Crystals that contain caesium: mean nearest-neighbour distance and net spin moment per atom

Calculations with PBEsol, carried out in Quantum ESPRESSO, yielded the mean nearest-neighbour distance and net spin moment per atom of the 6 crystals that contain caesium shown in the table.

```
crystal     structure  mean nearest-neighbour distance (Å)  net moment per atom (μB)
CsVMo2O8        P-3m1                               1.9008                     0.167
Cs2MnTlH6       Fm-3m                               2.0918                     0.370
Cs2NaCoF6       Fm-3m                               2.2092                     0.400
Cs2MnHgF6       Fm-3m                               2.2271                     0.300
Cs2CrFeCl6       C2/m                               2.6493                     0.715
CsVCl3       P6_3/mmc                               2.6535                     0.480
```

As a rule, crystals whose mean nearest-neighbour distance is larger also have a larger net spin moment per atom. An exception is formed by Cs2MnHgF6 and Cs2MnTlH6: Cs2MnHgF6 has the larger mean nearest-neighbour distance (2.2271 Å against 2.0918 Å), yet its net spin moment per atom is smaller (0.300 μB against 0.370 μB). Among the crystals listed, CsVCl3 has the largest mean nearest-neighbour distance, at 2.6535 Å, and CsVMo2O8 the smallest, at 1.9008 Å. Although the mean nearest-neighbour distance is almost equal for Cs2CrFeCl6 (2.6493 Å) and CsVCl3 (2.6535 Å), the net spin moment per atom differs markedly, being 0.715 μB and 0.480 μB respectively.